## Comparing mean nearest-neighbour distance and band gap across crystals of space group Cmmm that contain tellurium

For 9 crystals of space group Cmmm that contain tellurium, we compute the mean nearest-neighbour distance and band gap with PBEsol, using Quantum ESPRESSO, and collect the results in the table below. Unlike the other columns, the mean atomic mass is not a calculated result but follows from the formula.

\begin{tabular}{lrrr}
\hline
crystal & mean nearest-neighbour distance (Å) & band gap (eV) & mean atomic mass (u) \\
\hline
MgCd3Te4 & 2.9843 & 0.00 & 108.99 \\
Na2YTe2F & 2.7084 & 0.81 & 68.18 \\
TiTeO4 & 1.9987 & 0.76 & 39.91 \\
Ge3SnTe4 & 2.9623 & 0.00 & 105.88 \\
GeTeO4 & 1.9588 & 0.50 & 44.04 \\
Te & 3.1353 & 0.00 & 127.60 \\
NbCrTe4 & 2.6482 & 0.00 & 109.22 \\
SnTeO4 & 2.1004 & 0.60 & 51.72 \\
SiTeO4 & 1.8632 & 0.22 & 36.61 \\
\hline
\end{tabular}

The band gap climbs steadily through the series SiTeO4 0.22 eV, GeTeO4 0.50 eV, SnTeO4 0.60 eV, in which one element moves down its group. Most crystals follow one pattern here: the higher the mean atomic mass, the smaller the band gap. Compared with SiTeO4, Na2YTe2F goes against the trend. It has a higher mean atomic mass, 68.18 u instead of 36.61 u, and still its band gap of 0.81 eV is larger than the 0.22 eV of SiTeO4. If we split the table, the 4 crystals that contain oxygen reach a mean band gap of 0.52 eV, and the rest reach 0.16 eV.